Computed maximum gap near the Fermi level and maximum atomic spin moment for point defects in crystals that contain carbon

Below are LDA values of maximum gap near the Fermi level and maximum atomic spin moment for 8 point defects in crystals that contain carbon, all calculated with CP2K 2026.2. All calculations used structures relaxed beforehand with PBEsol.

\begin{tabular}{lrrrr}
\hline
crystal & crystal structure & defect & max. gap near the Fermi level (eV) & max. spin moment of an atom (μB) \\
\hline
MnCO3 & R-3c & Ga-doped, cell of 40 atoms & 0.8 & 4.750 \\
CsCSN & Pnma & Ga-doped, cell of 32 atoms & 2.3 & 0.894 \\
GeC & P3m1 & Ge vacancy (site 4 of 5), cell of 29 atoms & 1.3 & 0.673 \\
Si4PbC5 & I-4 & Si vacancy, cell of 29 atoms & 0.8 & 0.633 \\
C & P6\_3/mmc & H interstitial, cell of 49 atoms & 1.6 & 0.439 \\
Al4C3 & R-3m & C vacancy (6-fold site), +1.5\% biaxial strain in the (0001) plane, cell of 48 atoms & 0.7 & 0.218 \\
GeC3O8 & C2 & Ga-doped, cell of 24 atoms & 4.2 & 0.172 \\
Al2CS & R3m & S-on-C antisite, cell of 28 atoms & 1.1 & 0.000 \\
\hline
\end{tabular}

No clear trend connects maximum gap near the Fermi level with maximum atomic spin moment in this set.